### Calculated elastic constant C44, Young's modulus and volume per atom of crystals that contain niobium

In this section we turn to 11 crystals that contain niobium, whose elastic constant C44, Young's modulus and volume per atom were calculated with MACE-MPA-0 using MACE and are set out in the table below.

```
crystal     structure  C44 (GPa)  Young's modulus (GPa)  volume per atom (Å³)
Mg7Nb           Fm-3m         43                   57.2                  21.4
NaLiNbO2         P3m1         11                   84.3                  13.3
Nb2Hg        P6_3/mmc         33                  113.0                  18.8
NbSi3C4         P-4m2         57                  191.2                  11.4
NbAl5Ni4       P4/mmm        124                  201.8                  12.9
NbCo4W          F-43m         90                  229.6                  12.4
Nb6SiAs          Pm-3         76                  233.3                  17.0
NbSi2          I4/mmm        119                  252.2                  14.7
Nb2W3C2N3       P-6m2         76                  303.8                  10.4
Ta3Nb3V2N8       P3m1         66                  327.6                  10.5
TaNb3C4         Pm-3m        154                  479.5                  11.4
```

Of the crystals listed, Mg7Nb has the largest volume per atom, 21.4 Å³, and Nb2W3C2N3 the smallest, at 10.4 Å³. The Young's modulus and the volume per atom tend to run in opposite directions: where the Young's modulus is higher, the volume per atom is mostly smaller. A departure from this tendency is seen for NbSi2 and NbSi3C4. Of the two, NbSi2 has the higher Young's modulus, 252.2 GPa compared with 191.2 GPa, whereas its volume per atom, 14.7 Å³, is larger than the 11.4 Å³ of NbSi3C4. NbCo4W, with a Young's modulus of 229.6 GPa, and Nb6SiAs, with 233.3 GPa, are hardly to be told apart by this measure, but their volumes per atom, 12.4 Å³ and 17.0 Å³, are clearly different. Grouping the crystals shows a mean volume per atom of 11.1 Å³ for the 3 that contain carbon, set against 15.1 Å³ for all the others.